### Calculated values of formation energy and density of states at the Fermi level for crystals that contain tantalum

For 10 crystals that contain tantalum, the table gives the formation energy and density of states at the Fermi level as we calculate them with PBE, using VASP.

```
crystal              formation energy (eV/atom)  DOS at the Fermi level (states/eV per atom)
TaO2 (I4_1/amd)                          -2.574                                        0.236
HfTa3N4 (P4/mmm)                         -1.071                                        0.403
TaV2WCN3 (P3m1)                          -0.653                                        0.234
Ta2NbSi6 (C222)                          -0.504                                        0.358
TaV2RuCN3 (P3m1)                         -0.440                                        0.606
TaAs2 (P6_222)                           -0.088                                        0.570
TaZn2 (cubic Laves)                      -0.073                                        0.392
TaAl2 (P6_222)                           -0.067                                        0.569
ZrTaCu2 (Pmma)                            0.051                                        1.075
ZrTa2 (Fmmm)                              0.108                                        1.617
```

The density of states at the Fermi level tends to rise with the formation energy: where the formation energy is higher, the density of states at the Fermi level is mostly higher too. The tendency does not hold for Ta2NbSi6 and HfTa3N4. Although Ta2NbSi6 has the higher formation energy of the two, -0.504 eV/atom against -1.071 eV/atom, its density of states at the Fermi level of 0.358 states/eV per atom is lower than the 0.403 states/eV per atom of HfTa3N4. The density of states at the Fermi level ranges from 0.234 states/eV per atom for TaV2WCN3 to 1.617 states/eV per atom for ZrTa2.